**A table of band gaps for crystals of space group P2_1/m**

The band gaps of 11 crystals of space group P2_1/m were calculated with HSE06@PBE in GPAW, and the results are collected in the following table. Before these calculations, the structures were relaxed with PBEsol, a different method. The mean atomic mass is simply obtained from the formula of each crystal, not from the calculations.

| crystal | mean atomic mass (u) | band gap (eV) |
|---|---|---|
| Si2GeSn | 61.9 | 0.711 |
| Si2PbN4 | 45.6 | 2.223 |
| Ge2SnN4 | 45.7 | 2.514 |
| GeSnO4 | 42.6 | 3.058 |
| SiGeSnN4 | 39.4 | 3.160 |
| BaCSIN | 64.5 | 4.430 |
| Li2SiSnCO7 | 23.7 | 5.260 |
| BaSO3 | 43.5 | 5.812 |
| SrSO3 | 33.5 | 5.893 |
| Li2CO3 | 12.3 | 7.070 |
| RbClO3 | 33.8 | 7.218 |

- There is a general tendency for the mean atomic mass to be lower in crystals whose band gap is larger, even if not every pair follows it.
- One exception is BaCSIN compared with Si2PbN4. Its band gap of 4.430 eV exceeds the 2.223 eV of Si2PbN4, while its mean atomic mass of 64.5 u is higher than the 45.6 u of Si2PbN4.
- Of all the crystals in the table, RbClO3 has the largest band gap, 7.218 eV, and Si2GeSn the smallest, 0.711 eV.